### Volume per atom and density for a set of crystals that contain thallium

This table holds calculated values for 13 crystals that contain thallium. It gives their volume per atom and density. PET-MAD-S 1.6 in UPET 0.3.1 was used. The mean atomic mass comes from the formula, not from the calculations.

| crystal | structure | mean atomic mass (u) | volume per atom (Å³) | density (g/cm³) |
|---|---|---|---|---|
| AlTlF4 | I4/mcm | 51 | 13.685 | 6.216 |
| TlPbI2Br | P4/mmm | 149 | 46.047 | 5.375 |
| Al2Tl2SbAsP2 | Pm | 90 | 26.604 | 5.628 |
| TlGe2AsN4 | I-4 | 60 | 13.853 | 7.201 |
| TaTl3Se4 | I-43m | 139 | 31.665 | 7.276 |
| TlCuO2 | P6_3/mmc | 75 | 15.279 | 8.149 |
| TlCdAg2 | Pmm2 | 133 | 20.577 | 10.744 |
| GaInTl2Se4 | I-42m | 114 | 27.795 | 6.790 |
| NaTlSn2I6 | P4/mmm | 123 | 46.776 | 4.353 |
| AlTlCl4 | I4/mcm | 62 | 25.895 | 3.988 |
| TlBiTe2 | R-3m | 167 | 35.689 | 7.777 |
| Ba2Tl2CuO6 | I4/mmm | 77 | 15.944 | 7.981 |
| Lu2TlAg | Heusler | 166 | 23.539 | 11.678 |

The largest value of the volume per atom is 46.776 Å³, for NaTlSn2I6. The smallest is 13.685 Å³, for AlTlF4. The mean atomic mass and the volume per atom tend to rise together. A higher mean atomic mass mostly goes with a larger volume per atom. Lu2TlAg is an exception. Its mean atomic mass is higher than that of NaTlSn2I6 (166 u against 123 u). But its volume per atom is smaller: 23.539 Å³ against 46.776 Å³.